The following table gathers 12 crystals that contain oxygen, together with their band gap and effective electron mass as calculated at the SG4 level in VASP 6.6.1.

```
crystal            structure  band gap (eV)  electron mass (mₑ)
SiO2                   I-42d           5.95                0.56
YBi3Se2O4               Amm2           1.47                0.55
YBiSeO2                 Cmcm           1.47                0.55
Ba2Cu2O3                C2/m           1.75                0.85
Al3InO4                 Amm2           2.11                0.97
MgZnCd2O4               Amm2           0.36                0.10
Ca2MgO3                P-3m1           3.91                0.66
Mg2GeO4                I-42d           3.30                0.35
Y3BiSe2O4               Amm2           1.71                0.89
SrSnO3      cubic perovskite           1.32                0.20
Ba2GaIn3O8                P3           1.65                0.29
ThZr2O6                 C2/m           4.41                1.48
```

- Of all the crystals here, ThZr2O6 has the largest effective electron mass (1.48 mₑ), while MgZnCd2O4 has the smallest (0.10 mₑ).
- As a rule, though not without exceptions, the crystals whose band gap is larger are also those whose effective electron mass is larger.
- Contrary to this tendency, SiO2 has a larger band gap than Al3InO4 (5.95 eV against 2.11 eV), while its effective electron mass is smaller (0.56 mₑ against 0.97 mₑ).
- Compare also Mg2GeO4 with Y3BiSe2O4. Although Mg2GeO4 has the larger band gap, 3.30 eV as opposed to 1.71 eV, the effective electron mass of Mg2GeO4 is smaller: 0.35 mₑ against 0.89 mₑ for Y3BiSe2O4.
- The 3 crystals that contain magnesium have a mean effective electron mass of 0.37 mₑ, while the others average 0.70 mₑ.